# Crystals of space group P-3m1: density, mean nearest-neighbour distance and formation energy

The following 10 crystals of space group P-3m1 are listed with their density, mean nearest-neighbour distance and formation energy, as calculated in MACE with MACE-MPA-0+D3(BJ). Mean atomic masses are taken from the formulas, not from the calculations.

\begin{tabular}{lrrrr}
\hline
crystal & density (g/cm³) & mean nearest-neighbour distance (Å) & mean atomic mass (u) & formation energy (eV/atom) \\
\hline
ZrSn2S6 & 4.380 & 2.5698 & 57.89 & -0.9159 \\
Cs2ScCoBr6 & 4.412 & 2.8694 & 84.91 & -1.6995 \\
ZrSn4S10 & 4.452 & 2.5717 & 59.11 & -0.7708 \\
BaHfSb2O8 & 5.302 & 1.9769 & 57.28 & -2.2350 \\
ZrHf2S6 & 5.434 & 2.5445 & 71.17 & -1.6795 \\
Sn3Se4S2 & 5.496 & 2.6597 & 81.79 & -0.4486 \\
Sr3Nb2ZnO9 & 5.523 & 2.1518 & 43.87 & -2.8855 \\
Mo2TeS3 & 6.050 & 2.4638 & 69.28 & -0.7592 \\
Ce2TiO6 & 6.526 & 2.1784 & 47.12 & -3.3923 \\
ZrHf3Se8 & 7.241 & 2.6686 & 104.87 & -1.3725 \\
\hline
\end{tabular}

The largest mean nearest-neighbour distance belongs to Cs2ScCoBr6, at 2.8694 Å. The smallest belongs to BaHfSb2O8, at 1.9769 Å. Crystals with a larger mean nearest-neighbour distance mostly have a higher mean atomic mass as well. Against the tendency: mean nearest-neighbour distance 2.5698 Å for ZrSn2S6 and 2.4638 Å for Mo2TeS3, mean atomic mass 57.89 u and 69.28 u. The mean atomic mass of ZrSn2S6 is thus lower despite its larger mean nearest-neighbour distance.